**Distance to the site's neighbours and substitution energy for silicon-doped crystals that contain nitrogen: calculated values**

We computed distance to the site's neighbours and substitution energy with r2SCAN in VASP 6.6.1 for 10 silicon-doped crystals that contain nitrogen, and the table gives the results.

```json
[
  {"crystal": "YSc3InN5", "crystal structure": "R3m", "defect": "Si-doped, cell of 30 atoms", "mean distance to neighbours (Å)": 2.53, "substitution energy (eV)": 6.574},
  {"crystal": "AlN", "crystal structure": "rock salt", "defect": "Si-doped, cell of 54 atoms", "mean distance to neighbours (Å)": 2.04, "substitution energy (eV)": 5.122},
  {"crystal": "GaIn3N4", "crystal structure": "P3m1", "defect": "Si-doped, cell of 32 atoms", "mean distance to neighbours (Å)": 2.43, "substitution energy (eV)": 3.781},
  {"crystal": "InN", "crystal structure": "wurtzite", "defect": "Si-doped, cell of 36 atoms", "mean distance to neighbours (Å)": 2.47, "substitution energy (eV)": 3.444},
  {"crystal": "GaAl3N4", "crystal structure": "Pm", "defect": "Si-doped, cell of 32 atoms", "mean distance to neighbours (Å)": 1.78, "substitution energy (eV)": 3.434},
  {"crystal": "Ga2PN", "crystal structure": "P3m1", "defect": "Si-doped, cell of 32 atoms", "mean distance to neighbours (Å)": 2.29, "substitution energy (eV)": 2.117},
  {"crystal": "B3PN2", "crystal structure": "P3m1", "defect": "Si-doped, cell of 24 atoms", "mean distance to neighbours (Å)": 1.90, "substitution energy (eV)": 1.469},
  {"crystal": "ScAlN2", "crystal structure": "Cm", "defect": "Si-doped, cell of 36 atoms", "mean distance to neighbours (Å)": 1.75, "substitution energy (eV)": 1.211},
  {"crystal": "ScGaN2", "crystal structure": "P3m1", "defect": "Si-doped, cell of 36 atoms", "mean distance to neighbours (Å)": 1.80, "substitution energy (eV)": 0.107},
  {"crystal": "Ga3PN2", "crystal structure": "P3m1", "defect": "Si-doped, cell of 36 atoms", "mean distance to neighbours (Å)": 1.76, "substitution energy (eV)": 0.014}
]
```

Looking at the substitution energy, Si-doped YSc3InN5 sits at the top with 6.574 eV, while Si-doped Ga3PN2 is at the bottom with 0.014 eV. On the whole, the substitution energy follows the distance to the site's neighbours: a crystal with a larger distance to the site's neighbours usually has a higher substitution energy. Look at Si-doped InN and Si-doped AlN to see that the rule is not strict: Si-doped InN has a larger distance to the site's neighbours (2.47 Å against 2.04 Å), but a lower substitution energy (3.444 eV against 5.122 eV). The distance to the site's neighbours hardly separates Si-doped GaAl3N4 (1.78 Å) from Si-doped Ga3PN2 (1.76 Å), while the substitution energy does: 3.434 eV for Si-doped GaAl3N4, 0.014 eV for Si-doped Ga3PN2.

The defects are neutral, and their energies are for atoms exchanged with the pure elements.